# Table of formation energy and density of states near the Fermi level for crystals of four elements

We ran PBEsol calculations in VASP 6.6.1 for 11 crystals of four elements and report their formation energy and density of states near the Fermi level in the following table. Keep in mind that the mean atomic mass comes from the formula alone, not from the calculations.

| crystal | structure | mean atomic mass (u) | formation energy (eV/atom) | DOS within 0.2 eV of the Fermi level (states/eV per atom) |
|---|---|---|---|---|
| Ca2ScVO6 | P4/mmm | 27.2 | −2.909 | 0.11 |
| TiNbCN | R3m | 41.7 | −1.225 | 0.34 |
| ZrNb2MoN4 | P2/m | 53.6 | −1.151 | 0.29 |
| LaMnPS | P4/nmm | 64.2 | −1.131 | 0.52 |
| KNaNb2Se6 | Pmm2 | 72.2 | −0.715 | 0.12 |
| InAu2Pd3Sn2 | Pmm2 | 133.2 | −0.302 | 0.34 |
| ZnCu2PbSe4 | I-42m | 89.4 | −0.294 | 0.30 |
| Nb2W2Si3Ge | Pmm2 | 88.8 | −0.225 | 0.53 |
| AlCuPtRu2 | I4mm | 97.5 | −0.108 | 1.02 |
| Ni3CuAg2Sn2 | Pm | 86.6 | −0.064 | 0.48 |
| Co2Ni2GePb | P3m1 | 85.8 | 0.083 | 0.93 |

AlCuPtRu2 has the highest density of states near the Fermi level in the table, 1.02 states/eV per atom, and Ca2ScVO6 the lowest, 0.11 states/eV per atom. As a rule, the formation energy tends to be higher where the density of states near the Fermi level is higher. Against the tendency, the formation energy of TiNbCN is lower than that of KNaNb2Se6 (−1.225 eV/atom against −0.715 eV/atom), even though TiNbCN has the higher density of states near the Fermi level (0.34 states/eV per atom against 0.12 states/eV per atom).